**Crystals that contain oxygen: calculated band gap and mean nearest-neighbour distance**

Using PBE+D2 as implemented in Quantum ESPRESSO 7.5, we computed the band gap and mean nearest-neighbour distance of 10 crystals that contain oxygen. The table below summarizes these values.

| crystal | structure | band gap (eV) | mean nearest-neighbour distance (Å) |
|---|---|---|---|
| SrTiO3 | cubic perovskite | 1.9 | 2.1215 |
| Sr2VInO6 | Fm-3m | 1.7 | 2.0894 |
| Li7AgO4 | P-43m | 2.6 | 2.0181 |
| Sr2InPO6 | Fm-3m | 1.3 | 1.9832 |
| InCuO2 | P6_3/mmc | 0.4 | 1.9233 |
| As2O3 | Fdd2 | 3.3 | 1.8212 |
| TiO2 | Fd-3m | 3.3 | 1.8137 |
| GeO2 | Fd-3m | 2.6 | 1.7312 |
| SiO2 | P3_221 | 5.9 | 1.6232 |
| SiO2 | Fd-3m | 5.4 | 1.6148 |

As a rule, though not without exceptions, a larger mean nearest-neighbour distance goes along with a smaller band gap in this set. The trend does not hold for SrTiO3 and InCuO2. Although the mean nearest-neighbour distance of SrTiO3, 2.1215 Å, is larger than that of InCuO2, 1.9233 Å, its band gap is larger, at 1.9 eV against 0.4 eV. Of all the entries, SrTiO3 reaches the largest mean nearest-neighbour distance, 2.1215 Å, whereas SiO2 (Fd-3m) shows the smallest, 1.6148 Å.